Calculations with PBE+D3(BJ) in Quantum ESPRESSO 7.5 were carried out for 18 crystals that contain bismuth, and the resulting formation energy, density and volume per atom are collected below.

\begin{tabular}{lrrrr}
\hline
crystal & structure & formation energy (eV/atom) & density (g/cm³) & volume per atom (Å³) \\
\hline
InBi2SbS6 & R3m & -0.489 & 5.8 & 24.123 \\
BiAsTe & P3m1 & -0.041 & 7.9 & 28.798 \\
Bi4Se3SCl4 & Pm & -0.740 & 6.4 & 27.097 \\
Bi2Sb4Te5Se & P3m1 & -0.155 & 7.2 & 31.190 \\
BiSbTe3 & P2\_1/m & -0.174 & 7.3 & 32.480 \\
Bi3Te2S & P-3m1 & -0.230 & 8.1 & 31.165 \\
Bi2Sb2Te2Se3S & Pm & -0.301 & 6.9 & 28.334 \\
Bi3Sb3Te6SeS2 & Cm & -0.259 & 7.0 & 29.877 \\
Bi2Sb6Te10SeS & Pm & -0.184 & 6.9 & 30.630 \\
Bi3Te2Se & P-3m1 & -0.224 & 8.3 & 32.012 \\
BiSbSe3 & R3m & -0.331 & 7.0 & 27.107 \\
BiSb3Br4O4 & I4mm & -1.183 & 6.6 & 20.174 \\
HgBiO2 & P6\_3/mmc & -0.625 & 9.4 & 19.605 \\
Bi3SbBr4O4 & I4mm & -1.247 & 7.6 & 20.721 \\
Bi2Sb2Te4SeS & Cm & -0.231 & 7.1 & 30.097 \\
BiSbSe3 & C2/m & -0.289 & 7.1 & 26.608 \\
BiSb5Te6 & P3m1 & -0.126 & 7.0 & 31.379 \\
InBi2SbSe6 & R3m & -0.388 & 7.0 & 26.844 \\
\hline
\end{tabular}

- The formation energy and the volume per atom tend to rise together, with a higher formation energy usually accompanied by a larger volume per atom.
- An exception is seen for BiAsTe and Bi3Te2Se: BiAsTe has the higher formation energy of the two (-0.041 eV/atom against -0.224 eV/atom), yet its volume per atom is smaller (28.798 Å³ against 32.012 Å³).
- Values of the volume per atom range from 19.605 Å³ for HgBiO2 to 32.480 Å³ for BiSbTe3.
- The 3 crystals that contain oxygen have a mean volume per atom of 20.167 Å³, the others one of 29.183 Å³.

These results do not show that every crystal listed can be made. Some of them exist only on paper.